I calculated the elastic constant C44, elastic constant C33 and shear modulus for 16 crystals that contain antimony with PBE, using the unnamed code, and list the results below.

| crystal | structure | C44 (GPa) | C33 (GPa) | shear modulus (GPa) |
|---|---|---|---|---|
| Al2Ga2Sb3As | R3m | 26.4 | 99.83 | 28.18 |
| In2SbP | P3m1 | 18.7 | 92.90 | 21.82 |
| MgGa2Sb2 | R-3m | 16.3 | 75.62 | 21.17 |
| La2SbBrF2 | P4mm | 11.2 | 76.20 | 19.07 |
| LaAgBiSb | P4/nmm | 31.8 | 67.58 | 30.18 |
| Al6BiSb5 | P-4m2 | 35.1 | 73.44 | 27.91 |
| K2TaSbO6 | P4/mmm | 98.7 | 362.33 | 117.05 |
| InAuSb2 | P-4m2 | 8.3 | 48.14 | 6.60 |
| Ga7Sb3P4 | R3 | 35.7 | 128.11 | 39.91 |
| AlSb | wurtzite | 23.0 | 104.63 | 28.36 |
| LaZnSbO | P4/nmm | 9.7 | 74.46 | 21.05 |
| LaZnSbS | P4/nmm | 10.8 | 35.84 | 12.03 |
| AlGaIn2Sb4 | P3m1 | 18.8 | 88.54 | 22.68 |
| In6BiSb5 | P-4m2 | 23.8 | 51.93 | 18.21 |
| GaAlSb2 | P-4m2 | 36.5 | 74.77 | 29.18 |
| GaBSbAs | P3m1 | 39.3 | 169.50 | 43.24 |

Of all entries, K2TaSbO6 shows the highest elastic constant C33 (362.33 GPa) and LaZnSbS the lowest (35.84 GPa). Where the shear modulus is higher, the elastic constant C33 tends to be higher too. The tendency does not hold for LaAgBiSb and In2SbP. Although LaAgBiSb has the higher shear modulus, 30.18 GPa compared with 21.82 GPa, its elastic constant C33 of 67.58 GPa is lower than the 92.90 GPa of In2SbP.